Ionisation energy, mean nearest-neighbour distance and surface energy of films that contain zinc

In this example we look at 14 films that contain zinc. For each of them the table gives the ionisation energy, mean nearest-neighbour distance and surface energy, all calculated with PBE using VASP 6.6.1.

<table>
<tr><th>crystal</th><th>crystal structure</th><th>film</th><th>ionisation energy (eV)</th><th>mean nearest-neighbour distance (Å)</th><th>surface energy (J/m²)</th></tr>
<tr><td>MgZn4Te5(11-20)</td><td>R3m</td><td>8.8 Å</td><td>5.34</td><td>2.645</td><td>0.238</td></tr>
<tr><td>ZnCd2SeS2(11-20)</td><td>P3m1</td><td>6.2 Å</td><td>5.83</td><td>2.441</td><td>0.293</td></tr>
<tr><td>ZnSe(110)</td><td>zinc blende</td><td>6.1 Å</td><td>5.71</td><td>2.433</td><td>0.340</td></tr>
<tr><td>Zn5TeSe2S2(100)</td><td>I-4m2</td><td>8.1 Å</td><td>5.26</td><td>2.395</td><td>0.293</td></tr>
<tr><td>Zn2Cd2HgS5(11-20)</td><td>R3m</td><td>4.1 Å</td><td>5.98</td><td>2.379</td><td>0.212</td></tr>
<tr><td>Zn2SeS(11-20)</td><td>R3m</td><td>7.9 Å</td><td>5.89</td><td>2.338</td><td>0.325</td></tr>
<tr><td>Zn5Se2S3(11-20)</td><td>R3m</td><td>5.9 Å</td><td>6.03</td><td>2.327</td><td>0.362</td></tr>
<tr><td>ZnS(10-10)</td><td>wurtzite</td><td>13.3 Å</td><td>6.01</td><td>2.311</td><td>0.376</td></tr>
<tr><td>ZnS2(001)</td><td>Pa-3</td><td>6.0 Å</td><td>5.23</td><td>2.198</td><td>0.129</td></tr>
<tr><td>Mg5ZnO6(100)</td><td>C2/m</td><td>6.4 Å</td><td>5.08</td><td>2.115</td><td>0.875</td></tr>
<tr><td>MgZnO2(11-20)</td><td>R-3m</td><td>6.1 Å</td><td>4.95</td><td>2.011</td><td>1.663</td></tr>
<tr><td>ZnSnN2(11-20)</td><td>R3m</td><td>6.8 Å</td><td>5.22</td><td>1.998</td><td>1.148</td></tr>
<tr><td>Zn3SO2(110)</td><td>Cmc2_1</td><td>5.2 Å</td><td>6.27</td><td>1.993</td><td>0.522</td></tr>
<tr><td>ZnGeN2(11-20)</td><td>R3m</td><td>9.7 Å</td><td>5.34</td><td>1.866</td><td>1.053</td></tr>
</table>

There is a clear inverse trend between the surface energy and the mean nearest-neighbour distance. On the whole, the crystals with a higher surface energy show a smaller mean nearest-neighbour distance. Not every pair follows the trend, however. ZnSe(110) has a higher surface energy than ZnS2(001), with 0.340 J/m² compared with 0.129 J/m², but its mean nearest-neighbour distance of 2.433 Å is larger than the 2.198 Å of ZnS2(001). If we sort the table by surface energy, MgZnO2(11-20) comes out on top with 1.663 J/m², and ZnS2(001) sits at the bottom with 0.129 J/m².